## Minimum direct gap and density of crystals that contain carbon: calculated values

In the table that follows, 14 crystals that contain carbon are listed together with their minimum direct gap and density. These values were not measured but calculated, with r2SCAN in the unnamed plane-wave code. No calculation was needed for the mean atomic mass, which was obtained from the formula of each crystal.

| crystal | structure | minimum direct gap (eV) | density (g/cm³) | mean atomic mass (u) |
|---|---|---|---|---|
| TiZnSeC | R3m | 1.09 | 4.8 | 51.06 |
| CaC2 | I4/mmm | 2.72 | 2.2 | 21.37 |
| ScAl3C3 | P6_3/mmc | 1.72 | 3.3 | 23.13 |
| K4HfCS6 | Imm2 | 2.38 | 2.6 | 44.94 |
| GeSnC6 | P-42m | 1.12 | 5.8 | 32.93 |
| Sr6CSN2 | P4/mmm | 0.34 | 4.0 | 59.78 |
| Si3CO8 | C2 | 6.75 | 2.7 | 18.69 |
| Sn2CO6 | C2 | 2.43 | 5.3 | 38.38 |
| GeC7 | P-43m | 2.76 | 4.6 | 19.59 |
| Si4GeC5 | I-4 | 2.44 | 3.8 | 24.50 |
| ZrC | P6_3mc | 0.93 | 5.2 | 51.62 |
| GeC | Iba2 | 0.84 | 6.1 | 42.32 |
| K2PtC2 | P-3m1 | 1.10 | 4.2 | 59.46 |
| ZrSi5C6 | P3m1 | 1.25 | 3.7 | 25.31 |

As a tendency, the minimum direct gap decreased across the table as the mean atomic mass increased. An exception was found in K4HfCS6 and GeSnC6. Although the mean atomic mass was higher for K4HfCS6 (44.94 u) than for GeSnC6 (32.93 u), the minimum direct gap of K4HfCS6 was larger: 2.38 eV against 1.12 eV. For the 3 crystals that contain silicon, the mean minimum direct gap was 3.48 eV. For the rest of the table it was 1.58 eV. Of all the crystals listed, Si3CO8 had the largest minimum direct gap and Sr6CSN2 the smallest.